**Table of band gap and mean nearest-neighbour distance for crystals that contain zinc**

The table below lists the band gap and mean nearest-neighbour distance of 16 crystals that contain zinc. All values were calculated with mBEEF in VASP.

```
crystal          structure  band gap (eV)  mean nearest-neighbour distance (Å)
MgZnSi2Sb2As2           C2           0.91                                2.479
ZnTe           zinc blende           1.64                                2.667
ZnSiAs2              I-42d           1.64                                2.385
ZnCdTe2              P-4m2           1.30                                2.711
CdZnS2               P-4m2           2.24                                2.407
Zn2Si2As3P              C2           1.63                                2.330
ZnGeSbP         I2_12_12_1           0.40                                2.447
ZnSiO3                 R3c           4.55                                1.818
ZnAlPS                 R3m           2.87                                2.317
ZnGeP2               I-42d           1.76                                2.338
ZnCdSe2                R3m           1.39                                2.514
ZnGeO3                 R3c           2.25                                1.889
ZnSiP2               I-42d           1.87                                2.276
MgZnS2               I-42d           3.69                                2.385
ZnSe             rock salt           0.00                                2.680
ZnAl2Te4             P-42m           2.12                                2.642
```

Among these crystals the mean nearest-neighbour distance is largest for ZnCdTe2 and smallest for ZnSiO3, with values of 2.711 Å and 1.818 Å. Broadly, the band gap moves against the mean nearest-neighbour distance: a larger mean nearest-neighbour distance mostly goes with a smaller band gap. ZnAl2Te4 and Zn2Si2As3P show an exception. The mean nearest-neighbour distance is larger for ZnAl2Te4 (2.642 Å, against 2.330 Å for Zn2Si2As3P), yet the band gap of ZnAl2Te4 is larger: 2.12 eV against 1.63 eV.